**Band gaps computed for crystals that contain arsenic**

Calculated values of band gaps for 9 crystals that contain arsenic follow. Method: HSE06@PBE, program: GPAW. Geometry relaxation was done separately, with r2SCAN. Unlike the other columns, mean atomic mass follows directly from the formula.

| crystal | structure | mean atomic mass (u) | band gap (eV) |
|---|---|---|---|
| CaCd2As2 | P-3m1 | 83 | 0.9 |
| GaSb4As5 | Cm | 93 | 1.1 |
| AlInAs2 | R3m | 73 | 1.2 |
| Al5InSb5As | Pm | 78 | 1.3 |
| AlInAs2 | P-4m2 | 73 | 1.3 |
| Al2GaSbAs2 | I-4m2 | 66 | 1.7 |
| AlGa3As3P | Amm2 | 61 | 1.7 |
| Al8As5P3 | Amm2 | 43 | 2.0 |
| Al5GaAs6 | Pmm2 | 55 | 2.1 |

The band gap is largest for Al5GaAs6 at 2.1 eV and smallest for CaCd2As2 at 0.9 eV. The band gap and the mean atomic mass tend to move in opposite directions across the table. The trend breaks for Al5InSb5As and AlInAs2 (R3m). Although the band gap of Al5InSb5As is larger, at 1.3 eV against 1.2 eV, its mean atomic mass of 78 u is higher than the 73 u of AlInAs2 (R3m).